With PBE in CP2K, we calculate the band gap, volume per atom and formation energy of 14 crystals of space group P2 that contain germanium and list them below.

| crystal | band gap (eV) | volume per atom (Å³) | formation energy (eV/atom) |
|---|---|---|---|
| TaSi2Ge2PbC2 | 0.00 | 18.7 | 0.490 |
| SiGeSnS6 | 0.76 | 31.3 | -0.185 |
| Ti3WSi5Ge3 | 0.00 | 14.8 | -0.351 |
| ZrTaSi2Ge2 | 0.00 | 16.5 | -0.420 |
| HfTiSi2Ge2 | 0.00 | 16.3 | -0.453 |
| ZrHfTi2Si4Ge4 | 0.00 | 16.4 | -0.461 |
| HfTi3Si6Ge2 | 0.00 | 15.3 | -0.487 |
| HfSiGeS6 | 1.30 | 32.4 | -0.539 |
| GeSnO4 | 2.11 | 16.1 | -1.313 |
| GeSn3O8 | 0.61 | 11.9 | -1.412 |
| ZrSiGePbO8 | 1.13 | 11.2 | -1.905 |
| WSiGeO6 | 3.30 | 18.7 | -2.025 |
| SiGeO4 | 4.02 | 13.5 | -2.080 |
| ZrHfGe2O8 | 3.15 | 12.7 | -2.409 |

Splitting the table, we find a mean band gap of 2.39 eV among the 6 crystals that contain oxygen and 0.26 eV among the remaining ones. On the whole, the crystals with the larger band gap have the lower formation energy. Compare SiGeSnS6 and HfTi3Si6Ge2. The band gap of SiGeSnS6 is larger, 0.76 eV against 0.00 eV, but its formation energy is higher: -0.185 eV/atom against -0.487 eV/atom.